# The mean nearest-neighbour distance, bulk modulus, transverse speed of sound and formation energy of selected crystals that contain oxygen, as calculated

What follows is a table of mean nearest-neighbour distance, bulk modulus, transverse speed of sound and formation energy for 11 crystals that contain oxygen, computed with MACE 0.3.16 at the MACE-MPA-0 level.

| crystal | mean nearest-neighbour distance (Å) | bulk modulus (GPa) | transverse speed of sound (km/s) | formation energy (eV/atom) |
|---|---|---|---|---|
| BaEu3O4 (Pm-3m) | 2.625 | 77.23 | 2.6 | -2.765 |
| Ba2SnO4 (Pbam) | 2.289 | 78.94 | 2.4 | -2.346 |
| CsPd2O3 (R-3m) | 2.199 | 51.69 | 1.8 | -0.888 |
| Mg5HgO6 (Cmmm) | 2.124 | 137.57 | 3.7 | -2.287 |
| KNaTaNbO6 (R3) | 2.052 | 64.82 | 2.7 | -2.685 |
| AlGa3Ag4O8 (P-3m1) | 2.037 | 143.26 | 3.0 | -1.550 |
| CaNbNO2 (P4mm) | 2.032 | 101.50 | 3.3 | -2.262 |
| Mg3Zn4CdO8 (P3m1) | 2.003 | 113.76 | 2.8 | -1.956 |
| ZnAlInO4 (Imma) | 1.995 | 159.77 | 3.6 | -2.155 |
| Ge2O3 (P2_1/c) | 1.922 | 97.47 | 3.1 | -1.493 |
| Mg2Al3GaO8 (C2/m) | 1.868 | 189.75 | 5.2 | -2.874 |

Across the table, crystals with a higher transverse speed of sound tend to have a higher bulk modulus as well, although the trend is not strict. One departure from this trend is KNaTaNbO6: its transverse speed of sound of 2.7 km/s is higher than that of Ba2SnO4 (2.4 km/s), yet its bulk modulus, 64.82 GPa, is lower than the 78.94 GPa of Ba2SnO4. In addition, the data set shows CaNbNO2 with a higher transverse speed of sound than AlGa3Ag4O8 (3.3 km/s and 3.0 km/s, respectively), and CaNbNO2 still ends up with a lower bulk modulus, 101.50 GPa as opposed to 143.26 GPa. The bulk modulus ranges from 51.69 GPa for CsPd2O3 up to 189.75 GPa for Mg2Al3GaO8.

These results do not establish that all of the crystals can be made. Some of them exist only on paper.